For this table we took 13 crystals that contain nitrogen and ran PBE0@PBE calculations in GPAW 26.7.0 to get their minimum direct gaps. The structures we used had already been relaxed with PBEsol, a different method from the one used here. The mean atomic mass in the table was not a calculated result. It followed directly from the formula.

| crystal | structure | mean atomic mass (u) | minimum direct gap (eV) |
|---|---|---|---|
| Si3N4 | Fd-3m | 20 | 5.4 |
| Ca6AsPN2 | P4/mmm | 37 | 2.4 |
| GaInN2 | R3m | 53 | 1.8 |
| Zr5SiN8 | F-43m | 43 | 2.7 |
| MgAl4SnN6 | Cm | 28 | 4.4 |
| SiGeSnN4 | Pm | 39 | 3.6 |
| SiGe5N8 | R-3m | 36 | 4.1 |
| Ca3BiN | Pm-3m | 69 | 1.9 |
| Al2InN3 | Cm | 35 | 3.5 |
| NbNO | I4_1md | 41 | 3.4 |
| YAl2N3 | P-3m1 | 31 | 3.4 |
| Sn3N4 | Fd-3m | 59 | 2.2 |
| Ba2ZnN2 | I4/mmm | 74 | 1.9 |

Si3N4 stood out with the largest minimum direct gap of the set, 5.4 eV, and GaInN2 with the smallest minimum direct gap, 1.8 eV. Crystals whose minimum direct gap was larger usually had a mean atomic mass that was lower, with some exceptions. SiGeSnN4 and YAl2N3 were among the cases that broke the trend. With 3.6 eV, SiGeSnN4 had a minimum direct gap that was larger than the 3.4 eV of YAl2N3, and still its mean atomic mass of 39 u was higher than the 31 u of YAl2N3. We grouped together the 4 crystals that contain silicon. Their minimum direct gap averaged 4.0 eV, while the other crystals averaged 2.8 eV.